In this example, 10 point defects in crystals that contain tellurium are compared. Their change in volume per atom, distance to the site's neighbours and density of states near the Fermi level were calculated with LDA, using VASP 6.6.1.

| crystal | crystal structure | defect | change in volume (%) | mean distance to neighbours (Å) | DOS within 0.4 eV of the Fermi level (states/eV per atom) |
|---|---|---|---|---|---|
| Hg2TeS | R3m | Li-doped, cell of 28 atoms | -2.03 | 2.57 | 0.1 |
| Li5ScTeN2 | P4/mmm | Co-doped, cell of 36 atoms | -1.34 | 1.86 | 0.2 |
| ZnHgTeSe | R3m | 25% Au | -2.64 | 2.62 | 0.2 |
| LiInTeO | Pmm2 | Ga-doped, cell of 32 atoms | -1.36 | 1.87 | 0.2 |
| WMoTe4 | P2_1/m | 12.5% Sb | -2.65 | 2.73 | 0.3 |
| PdTeSe | P3m1 | S-doped, cell of 27 atoms | -0.67 | 2.46 | 0.4 |
| TaMoTeSe3 | P3m1 | P-doped, cell of 24 atoms | -0.49 | 2.41 | 0.5 |
| TaTeSe | R3m | 25% Bi | 1.68 | 2.90 | 0.7 |
| Zr6NiTe2 | P-62m | 8.33% Hf | -0.32 | 2.54 | 0.7 |
| MnTe2 | Pa-3 | As-doped, cell of 24 atoms | -0.99 | 2.48 | 1.0 |

When the crystals are compared in pairs, the one with the larger change in volume per atom usually also has the higher density of states near the Fermi level. The trend does not hold everywhere. Compared with WMoTe4 with 12.5% Sb, Li-doped Hg2TeS has a larger change in volume per atom (-2.03 % against -2.65 %), but its density of states near the Fermi level is lower (0.1 states/eV per atom against 0.3 states/eV per atom). Of all crystals in the table, As-doped MnTe2 has the highest density of states near the Fermi level, 1.0 states/eV per atom, while Li-doped Hg2TeS has the lowest density of states near the Fermi level, 0.1 states/eV per atom.